### Calculated band gap and ionisation energy for films with (11-20) faces

Using GPAW 26.7.0 with PBEsol, band gap and ionisation energy were calculated for 12 films with (11-20) faces. The table gives the results. Before these calculations, all structures had been relaxed using PBE.

```
crystal            crystal structure                    film  band gap (eV)  ionisation energy (eV)
GeTe(11-20)                      R3m                  16.9 Å            0.7                    4.72
Sc3Al2InN6(11-20)                  –  9 Å, In at the surface            0.5                    3.82
GaAlP2(11-20)                   P3m1                   7.8 Å            1.8                    5.66
InN(11-20)                         –  7 Å, In at the surface            0.5                    5.44
Zn2CdTe3(11-20)                 P3m1                   6.7 Å            1.7                    5.32
GaP(11-20)                         –   8 Å, P at the surface            1.7                    5.59
GaInBiAs(11-20)                  R3m                   6.7 Å            0.2                    4.43
GeSn(11-20)                     R-3m         4.4 Å, H-capped            1.4                    4.87
Ga2SbP(11-20)                   P3m1                   6.2 Å            0.4                    4.98
AlInP2(11-20)                    R3m                   8.1 Å            1.4                    5.56
AlInSbAs(11-20)                  R3m                   4.4 Å            1.4                    5.21
Cd3SeS2(11-20)                  P3m1                   4.3 Å            2.2                    5.97
```

The ionisation energy mostly follows the band gap: the larger the one, the higher the other, with some exceptions. Compare GeSn(11-20) with InN(11-20). The band gap of GeSn(11-20) is 1.4 eV, that of InN(11-20) 0.5 eV, and yet the ionisation energy of GeSn(11-20) (4.87 eV) is lower than that of InN(11-20) (5.44 eV). Compare GeTe(11-20) with Ga2SbP(11-20) as well. The band gap of GeTe(11-20) is larger (0.7 eV vs 0.4 eV), while the ionisation energy of GeTe(11-20) is lower (4.72 eV vs 4.98 eV). Mean band gap: 0.8 eV for the 5 crystals that contain indium, 1.4 eV for all others.